## Crystals of two elements and their calculated density and volume per atom

For 7 crystals of two elements, the density and volume per atom were obtained from PBE calculations carried out in VASP 6.6.1, and the results are compiled below. Unlike the other quantities, the mean atomic mass is fixed by the chemical formula and requires no calculation.

| crystal | density (g/cm³) | volume per atom (Å³) | mean atomic mass (u) |
|---|---|---|---|
| Rb2H (P4_2/nmc) | 1.8 | 51.80 | 57 |
| Ca3Ti (P4/mmm) | 2.1 | 33.49 | 42 |
| KF (P2_1/c) | 2.4 | 19.97 | 29 |
| SrBe2 (I4/mcm) | 3.2 | 18.03 | 35 |
| Sn2Sb (Pnnm) | 6.0 | 32.97 | 120 |
| ZnCu (P4mm) | 8.2 | 13.10 | 64 |
| HfH (rock salt) | 12.8 | 11.66 | 90 |

Crystals with a larger volume per atom tend to show a lower density. An exception is provided by Sn2Sb and KF: Sn2Sb has the larger volume per atom (32.97 Å³ against 19.97 Å³), yet its density is higher (6.0 g/cm³ against 2.4 g/cm³). The mean atomic mass of Sn2Sb, 120 u, exceeds that of KF, 29 u, and this is why Sn2Sb is the denser crystal even though its volume per atom is larger. The largest volume per atom is found for Rb2H (51.80 Å³), the smallest for HfH (11.66 Å³).

The volumes calculated with PBE are expected to be somewhat larger than in experiment, which makes the densities slightly too low.